## Calculated ionisation energy, surface energy and electron affinity of films that contain tellurium

Below are 6 films that contain tellurium. For each, ionisation energy, surface energy and electron affinity were calculated with r2SCAN+D4, using the unnamed plane-wave code.

<table>
<tr><th>crystal</th><th>crystal structure</th><th>film</th><th>ionisation energy (eV)</th><th>surface energy (J/m²)</th><th>electron affinity (eV)</th></tr>
<tr><td>CdTe(110)</td><td>zinc blende</td><td>14.0 Å</td><td>5.53</td><td>0.34</td><td>3.85</td></tr>
<tr><td>LaBiTeO2(100)</td><td>I4mm</td><td>8.1 Å</td><td>4.02</td><td>0.89</td><td>2.21</td></tr>
<tr><td>ZnBe3TeSe2S(010)</td><td>Cm</td><td>7.6 Å</td><td>6.36</td><td>0.70</td><td>3.94</td></tr>
<tr><td>BeTe(110)</td><td>zinc blende</td><td>13.9 Å</td><td>5.47</td><td>0.55</td><td>3.53</td></tr>
<tr><td>ZnTe(110)</td><td>zinc blende</td><td>13.1 Å</td><td>5.40</td><td>0.41</td><td>3.20</td></tr>
<tr><td>Mg2Zn3Te5(010)</td><td>R3m</td><td>4.4 Å</td><td>5.87</td><td>0.34</td><td>2.71</td></tr>
</table>

ZnBe3TeSe2S(010) has the highest ionisation energy in the table, 6.36 eV. The lowest ionisation energy belongs to LaBiTeO2(100), with 4.02 eV. A larger electron affinity mostly goes with a higher ionisation energy. Compare BeTe(110) and Mg2Zn3Te5(010). For BeTe(110), the electron affinity is 3.53 eV, for Mg2Zn3Te5(010) it is 2.71 eV. So the electron affinity of BeTe(110) is larger. But the ionisation energy of BeTe(110), 5.47 eV, is lower than that of Mg2Zn3Te5(010), 5.87 eV.